Crystals that contain tellurium: band gaps

For this exercise I calculated the band gaps of 15 crystals that contain tellurium with PBEsol, running GPAW, and collected the results in the table below. I took crystal structures that had already been relaxed with HSE06. The mean atomic mass in the table is not a result of the calculations. It follows from the formula alone.

| crystal | band gap (eV) | mean atomic mass (u) |
|---|---|---|
| SrMnTeO6 (P312) | 1.185 | 40.7 |
| GaBiTeO6 (P312) | 2.287 | 55.8 |
| In6TeSe2S12 (I4/m) | 1.331 | 64.7 |
| BeTe (zinc blende) | 2.952 | 68.3 |
| ZnBeTeSe (I-4m2) | 1.458 | 70.2 |
| ZnBeTeSe (P222_1) | 1.526 | 70.2 |
| AlCuTe2 (P-4m2) | 0.621 | 86.4 |
| ZnTe (P6_422) | 0.387 | 96.5 |
| ZnTe (zinc blende) | 1.110 | 96.5 |
| In2CuAgTe2Se2 (C2) | 0.000 | 101.8 |
| CdCuAgSiTe4 (I-4) | 0.212 | 102.8 |
| CuAgHgSiTe4 (I-4) | 0.000 | 113.8 |
| Bi2TeO2 (I4/mmm) | 0.000 | 115.5 |
| CdTe (zinc blende) | 0.588 | 120.0 |
| AuSbTe (C2/c) | 0.369 | 148.8 |

A higher mean atomic mass tends to come with a smaller band gap here, although the pattern is not strict. Compare CdTe with In2CuAgTe2Se2: with mean atomic mass values of 120.0 u and 101.8 u, the mean atomic mass of CdTe is higher. Its band gap, however, is larger, at 0.588 eV against 0.000 eV. I split the table into the 3 crystals that contain beryllium and the remaining ones. Their mean band gaps are 1.979 eV and 0.674 eV.